For 14 point defects in crystals that contain lithium I calculated the maximum shift of a host atom, defect formation energy and maximum gap near the Fermi level with PBE, using GPAW, and collected the results below.

| crystal | crystal structure | defect | max. shift of a host atom (Å) | defect formation energy (eV) | max. gap near the Fermi level (eV) |
|---|---|---|---|---|---|
| LiBr | I4/mmm | Li-on-Br antisite, +2% biaxial strain in the (001) plane, cell of 32 atoms | 0.705 | 7.84 | 3.0 |
| LiBeP | P4/nmm | P vacancy, cell of 47 atoms | 0.153 | 3.55 | 1.2 |
| Li2S | Immm | Li vacancy, +3.6% biaxial strain in the (110) plane, cell of 23 atoms | 0.173 | 3.31 | 3.4 |
| LiCl | rock salt | Li interstitial, cell of 55 atoms | 0.449 | 3.15 | 6.2 |
| LiH | rock salt | Li vacancy, cell of 53 atoms | 0.126 | 3.11 | 3.1 |
| Na3LiI4 | P-43m | Cu interstitial, cell of 33 atoms | 0.138 | 2.85 | 1.6 |
| LiGaSeS | P3m1 | Li vacancy, cell of 35 atoms | 0.217 | 2.39 | 0.9 |
| NaLiC2 | C2 | H interstitial, cell of 25 atoms | 0.386 | 2.13 | 1.4 |
| Li2Se | antifluorite | Se interstitial, cell of 49 atoms | 1.149 | 1.76 | 2.1 |
| LiGaAsI | R3m | I-on-Li antisite, cell of 28 atoms | 0.995 | 1.71 | 0.6 |
| K4Li2AsP | Amm2 | Li vacancy, −3% biaxial strain in the (001) plane, cell of 31 atoms | 0.237 | 1.59 | 0.4 |
| LiP5 | Pna2_1 | P vacancy (site 5 of 5), cell of 23 atoms | 0.416 | 0.94 | 0.3 |
| KNaLi2Se2 | P4mm | Na-on-K antisite, cell of 24 atoms | 0.080 | 0.14 | 2.1 |
| Li2AlGaTe4 | I-4 | Al-on-Ga antisite, cell of 32 atoms | 0.018 | -0.33 | 1.8 |

Of all the crystals here, the Al-on-Ga antisite in Li2AlGaTe4 has the smallest maximum shift of a host atom, 0.018 Å, and the Se interstitial in Li2Se the largest, 1.149 Å. Defect formation energy and maximum shift of a host atom show no clear connection in this set of crystals. The defects are neutral, and their energies refer to atoms exchanged with the pure elements.